This page gives calculated change in volume per atom and distance to the site's neighbours for 15 titanium-doped crystals that contain sulfur. The calculations were done in the unnamed code at the PBEsol level.

| crystal | crystal structure | defect | change in volume (%) | mean distance to neighbours (Å) |
|---|---|---|---|---|
| ZnS | P6_3mc | Ti-doped, cell of 48 atoms | 0.70 | 2.390 |
| CuSbS2 | Pnma | Ti-doped, cell of 32 atoms | 0.63 | 2.362 |
| Zn2AlCuS4 | I-42m | Ti-doped, cell of 40 atoms | 0.46 | 2.335 |
| Cr2FeS4 | spinel | Ti-doped, cell of 28 atoms | 0.03 | 2.423 |
| Nb3S4 | P6_3/m | Ti-doped, cell of 28 atoms | -0.14 | 2.602 |
| InCd2AgS4 | I-42m | Ti-doped, cell of 40 atoms | -0.78 | 2.326 |
| In2CS | P3m1 | Ti-doped, +1% biaxial strain in the (0001) plane, cell of 36 atoms | -0.83 | 1.927 |
| In2S3 | R-3c | Ti-doped, cell of 40 atoms | -0.90 | 2.478 |
| ScIn3S6 | R3 | Ti-doped, cell of 40 atoms | -1.00 | 2.472 |
| Zr2HfSnS2O6 | Fmm2 | Ti-doped, cell of 24 atoms | -1.02 | 1.885 |
| LuS | rock salt | Ti-doped, cell of 32 atoms | -1.07 | 2.582 |
| Cu2ZnSnS4 | I-42m | Ti-doped, cell of 40 atoms | -1.18 | 2.298 |
| InAgS2 | P3m1 | Ti-doped, cell of 36 atoms | -1.23 | 2.328 |
| Cu3SbS4 | I-42m | Ti-doped, cell of 32 atoms | -1.79 | 2.298 |
| Sb3AsTe2Se3S | Cm | Ti-doped, cell of 30 atoms | -2.87 | 2.649 |

There is no clear pattern linking the distance to the site's neighbours to the change in volume per atom in this table. The largest distance to the site's neighbours in the table belongs to Ti-doped Sb3AsTe2Se3S (2.649 Å), the smallest distance to the site's neighbours to Ti-doped Zr2HfSnS2O6 (1.885 Å).